Below are 8 crystals of space group Fm-3m that contain magnesium. The columns give their density, lattice parameter a and band gap. These values come from LDA calculations in VASP 6.6.1.

| crystal | density (g/cm³) | a (Å) | band gap (eV) |
|---|---|---|---|
| Li3Mg | 0.992 | 6.711 | 0.0 |
| LiMg3 | 1.623 | 6.889 | 0.0 |
| Mg6SiTe2C | 3.581 | 9.353 | 0.7 |
| Mg2ScTaO6 | 5.041 | 7.874 | 1.1 |
| Mg2HfTiO6 | 5.231 | 7.780 | 1.2 |
| MgWPb2O6 | 9.758 | 7.879 | 2.3 |
| Ba2MgWO6 | 7.518 | 7.997 | 2.9 |
| Li6MgCl8 | 2.345 | 9.966 | 6.1 |

Crystals with a larger band gap mostly have a larger lattice parameter a as well. This is a tendency, not a strict rule. An exception: Mg2HfTiO6 has a band gap of 1.2 eV, above the 0.7 eV of Mg6SiTe2C. Its lattice parameter a, 7.780 Å, is smaller than the 9.353 Å of Mg6SiTe2C.